We calculate the maximum shift of a host atom, defect formation energy and outward shift of the neighbours of 8 point defects in crystals that contain barium with PET-OMat-S+D3(BJ), using UPET 0.3.1, and collect the results below.

```
crystal	crystal structure	defect	max. shift of a host atom (Å)	defect formation energy (eV)	mean outward shift of neighbours (Å)
BaZrO3	cubic perovskite	Ba vacancy, cell of 39 atoms	0.1	8.6	0.11
BaTiO3	P4mm	Ba vacancy, cell of 29 atoms	0.1	9.0	0.04
Ba3ZrSn2O9	P-3m1	Ba vacancy (site 2 of 2), cell of 44 atoms	0.1	9.0	0.10
Ba2HfTiO6	Amm2	Ba vacancy, cell of 29 atoms	0.1	9.0	0.05
Ba2ZrTiO6	Fm-3m	Ti vacancy, cell of 39 atoms	0.1	15.1	0.11
BaSi2	P4_332	Ba vacancy, cell of 47 atoms	0.1	2.7	-0.01
BaZnAsF	P4/nmm	As vacancy, cell of 31 atoms	0.2	2.4	-0.19
Ba3Ge4	Cmmm	Ba vacancy (site 2 of 5), cell of 27 atoms	0.3	2.7	0.04
```

The 5 crystals that contain oxygen have a mean outward shift of the neighbours of 0.08 Å, the others -0.05 Å. A larger outward shift of the neighbours usually goes with a higher defect formation energy in this set. Compare the Ba vacancy in BaZrO3 and the Ba vacancy in BaTiO3. The outward shift of the neighbours of the Ba vacancy in BaZrO3 is larger, 0.11 Å against 0.04 Å, yet its defect formation energy of 8.6 eV is lower than the 9.0 eV of the Ba vacancy in BaTiO3. All defects are neutral, and their energies refer to atoms exchanged with the pure elements.